### Calculated defect formation energy and maximum gap near the Fermi level of point defects in crystals that contain gallium

Calculations with r2SCAN in VASP give the defect formation energy and maximum gap near the Fermi level of the 11 point defects in crystals that contain gallium listed here.

```
crystal	crystal structure	defect	defect formation energy (eV)	max. gap near the Fermi level (eV)
Al2Ga2SnO8	C2/m	Al vacancy, cell of 38 atoms	13.2	2.571
Al5GaP6	Cm	Al vacancy (site 3 of 5), cell of 35 atoms	5.4	1.100
AlGaIn2AsP3	Amm2	P-on-As antisite, cell of 32 atoms	-0.1	1.206
ScAlGaInO6	R3	Al-on-Sc antisite, cell of 40 atoms	1.7	3.776
Al4GaP5	Imm2	P-on-Al antisite (site 2 of 2), cell of 30 atoms	3.5	1.101
ScGaCu2O4	P-3m1	Ga-on-Sc antisite, cell of 32 atoms	4.4	1.353
Al4GaInN6	Cm	Al vacancy (site 3 of 4), cell of 23 atoms	9.2	1.187
AlGaIn2P4	R3m	Al-on-In antisite (site 2 of 2), cell of 32 atoms	-0.8	1.350
Ga2InP3	P3m1	H interstitial, cell of 25 atoms	2.1	1.339
GaBO3	R-3c	B vacancy, cell of 39 atoms	11.0	3.308
CaGa2O4	spinel	Ga vacancy, cell of 27 atoms	9.3	2.806
```

The largest maximum gap near the Fermi level in the table belongs to the Al-on-Sc antisite in ScAlGaInO6 (3.776 eV), the smallest to the Al vacancy in Al5GaP6 (1.100 eV). The maximum gap near the Fermi level does not follow the defect formation energy in any clear way for these crystals. With 9.2 eV and 9.3 eV, the Al vacancy in Al4GaInN6 and the Ga vacancy in CaGa2O4 are nearly matched in defect formation energy. In maximum gap near the Fermi level, however, they differ clearly: 1.187 eV for the Al vacancy in Al4GaInN6 and 2.806 eV for the Ga vacancy in CaGa2O4. Taking the 5 crystals that contain oxygen as a group, their mean maximum gap near the Fermi level is 2.763 eV. The remaining crystals average 1.214 eV. The energies assume neutral defects and take the pure elements as the source and sink of the exchanged atoms.